**Table of elastic constant C12, shear modulus and longitudinal speed of sound for crystals that contain chromium**

Listed below are 20 crystals that contain chromium with their elastic constant C12, shear modulus and longitudinal speed of sound. These are calculated values, obtained with PET-OMat-S in UPET.

```
crystal     structure  C12 (GPa)  shear modulus (GPa)  longitudinal speed of sound (km/s)
CrFeCN           P3m1     211.45                   28                               6.393
TiCrWN3         P-3m1     191.75                   88                               6.536
HfTi3CrN5        I4mm     182.24                  138                               7.679
Cr2Mo2CN3        P3m1     159.95                  206                               8.652
Ta8Cr          I4/mmm     155.49                   40                               3.943
CrMoCN           P3m1     132.64                  196                               8.550
Sr2TiCrO6      P4/mmm     111.80                   92                               7.377
TiCrSiC           R3m     108.07                   31                               6.448
HfCrN2          P-3m1      94.81                  123                               6.205
Cr4GaIn        P4/nmm      74.78                   77                               5.271
CrNiAs2         P-3m1      73.80                   50                               4.910
Li2Cr3SeO8       R-3m      69.82                   68                               7.100
MnCrInCu         P4mm      61.61                   35                               4.236
V3CrTe6           R-3      44.10                   18                               3.319
CrCdSe2           R3m      43.95                    7                               3.402
TiCrSe2         P-3m1      41.98                   46                               4.725
CrFeNiPt         P4mm      41.47                  103                               5.239
CrAgS2            R3m      40.90                   28                               4.699
Cr2Al          I4/mmm      26.77                  100                               6.514
Li2CrTe2        P-4m2      12.42                    7                               2.782
```

At 8.652 km/s, the longitudinal speed of sound of Cr2Mo2CN3 is the highest in the table. That of Li2CrTe2, at 2.782 km/s, is the lowest. There is a general tendency for the shear modulus to be higher where the longitudinal speed of sound is higher. This does not hold for Li2Cr3SeO8 and HfCrN2. The longitudinal speed of sound of Li2Cr3SeO8 is higher, at 7.100 km/s against 6.205 km/s, but its shear modulus is lower, at 68 GPa against 123 GPa. Averaged over the 6 crystals that contain nitrogen, the longitudinal speed of sound is 7.336 km/s. For the remaining crystals it is 4.997 km/s.